Below are 10 crystals of space group Cmcm. Their density and mean nearest-neighbour distance come from HSE06 calculations carried out in the unnamed code. Only the mean atomic mass is taken from the formula. The other values are calculated.

| crystal | density (g/cm³) | mean nearest-neighbour distance (Å) | mean atomic mass (u) |
|---|---|---|---|
| In | 7.100 | 3.325 | 114.8 |
| InI | 5.199 | 3.231 | 120.9 |
| HfPb2 | 13.153 | 3.083 | 197.6 |
| TiAl2 | 3.530 | 2.737 | 33.9 |
| Ba2SrO3 | 5.903 | 2.625 | 68.4 |
| Zr2HfAlN | 7.793 | 2.378 | 80.4 |
| BaZnO2 | 6.281 | 2.175 | 58.7 |
| SrCuO2 | 5.457 | 2.084 | 45.8 |
| SrNiO2 | 5.307 | 2.035 | 44.6 |
| NiB | 7.369 | 1.942 | 34.8 |

In has the largest mean nearest-neighbour distance in the table, 3.325 Å, and NiB the smallest, 1.942 Å. Crystals with a larger mean nearest-neighbour distance mostly have a higher mean atomic mass as well. For TiAl2 and BaZnO2, the mean nearest-neighbour distance is 2.737 Å and 2.175 Å, and the mean atomic mass is 33.9 u and 58.7 u. Here the crystal with the larger mean nearest-neighbour distance has the lower mean atomic mass, against the tendency.